On the lattice parameter a and density of crystals of space group I-4 that contain phosphorus

The following table gathers calculated lattice parameter a and density for 6 crystals of space group I-4 that contain phosphorus. The calculations were performed in SIESTA 5.4.2 at the PBE level. It should be borne in mind that the mean atomic mass follows from the formula rather than from the calculations.

| crystal | a (Å) | density (g/cm³) | mean atomic mass (u) |
|---|---|---|---|
| NbPS4 | 5.65 | 2.70 | 42.02 |
| LiMnPO4 | 4.89 | 2.91 | 22.41 |
| ZnSi2GeP4 | 5.71 | 3.21 | 39.76 |
| Al2Ga5InP8 | 5.59 | 3.63 | 47.82 |
| ZnGeSn2P4 | 6.08 | 4.14 | 62.42 |
| Hf2ZnGeP4 | 5.78 | 5.40 | 77.36 |

- At 6.08 Å, the lattice parameter a of ZnGeSn2P4 is the largest in the table, whereas that of LiMnPO4, at 4.89 Å, is the smallest.
- The lattice parameter a and the mean atomic mass broadly rise together: where the one is larger, the other is usually higher as well.
- Compare ZnSi2GeP4 with Al2Ga5InP8: the lattice parameter a is larger for ZnSi2GeP4 (5.71 Å, against 5.59 Å), whereas the mean atomic mass is lower (39.76 u, against 47.82 u).
- The 3 crystals that contain germanium have a mean lattice parameter a of 5.86 Å, the remainder one of 5.38 Å.